**Minimum direct gap, formation energy and density of crystals of three elements**

The table lists the minimum direct gap, formation energy and density of 10 crystals of three elements, calculated with PBE in VASP.

```
crystal                minimum direct gap (eV)  formation energy (eV/atom)  density (g/cm³)
LiInO2 (R-3m)                              2.4                     -1.7191             5.65
ZrSiO4 (Imm2)                              4.9                     -3.0308             2.09
AlAgSe2 (I-42d)                            1.1                     -0.6229             4.81
SnSe2O6 (Pa-3)                             2.6                     -1.0550             4.20
Li2PdSe2 (Immm)                            0.9                     -0.8026             4.28
SnSiO4 (P6_3)                              3.0                     -2.0307             2.94
Ca3Mg3N4 (P2/m)                            0.4                     -0.6863             2.55
ZrCoAs (half-Heusler)                      1.9                     -0.8795             7.51
Ag3BO3 (R-3c)                              1.0                     -0.9219             6.31
Cs2Ni3Se4 (Fmmm)                           0.7                     -0.6637             4.90
```

The formation energy ranges from -3.0308 eV/atom for ZrSiO4 to -0.6229 eV/atom for AlAgSe2. Crystals with a higher formation energy mostly have a smaller minimum direct gap. One exception is AlAgSe2. Its formation energy is higher than that of Li2PdSe2, -0.6229 eV/atom against -0.8026 eV/atom, but its minimum direct gap is larger, 1.1 eV against 0.9 eV.